The following table contains calculated band gap, lattice parameter a and density for 14 crystals of space group P3m1 that contain tellurium. All calculations used PBE and were run in SIESTA. It is well established that PBE tends to give band gaps below the measured ones. Calculations of this kind do not show whether all of these crystals can be made, and some of them exist only on paper.

| crystal | band gap (eV) | a (Å) | density (g/cm³) |
|---|---|---|---|
| Mg2TeS | 1.500 | 4.3565 | 2.98 |
| MgCdTe2 | 1.379 | 4.6388 | 4.63 |
| AlCuTe2 | 0.000 | 4.3248 | 5.02 |
| Cd6TeSeS4 | 0.000 | 4.2739 | 5.03 |
| MgZn5Cd2Te8 | 0.923 | 4.4967 | 5.11 |
| MgHgTe2 | 0.521 | 4.6740 | 5.54 |
| Zn3HgTe4 | 0.633 | 4.4284 | 6.13 |
| Mg2Hg4Te3Se3 | 0.000 | 4.5407 | 6.20 |
| Zn3TeC | 0.000 | 3.7907 | 6.47 |
| ZnCdHg4Te4S2 | 0.000 | 4.5238 | 6.54 |
| CdHg2Te2S | 0.000 | 4.5708 | 6.56 |
| GaAuTe2 | 0.000 | 4.5758 | 6.63 |
| Hg4Te2SeS | 0.000 | 4.5405 | 7.39 |
| CoPd3Te2Se2 | 0.000 | 3.9960 | 8.27 |

Across the table, the density is highest for CoPd3Te2Se2 (8.27 g/cm³) and lowest for Mg2TeS (2.98 g/cm³). There is a general tendency for the band gap to decrease as the density increases. The trend does not hold for Zn3HgTe4 and AlCuTe2. The density is higher for Zn3HgTe4 (6.13 g/cm³) than for AlCuTe2 (5.02 g/cm³), but the band gap of Zn3HgTe4, 0.633 eV, is larger than the 0.000 eV of AlCuTe2.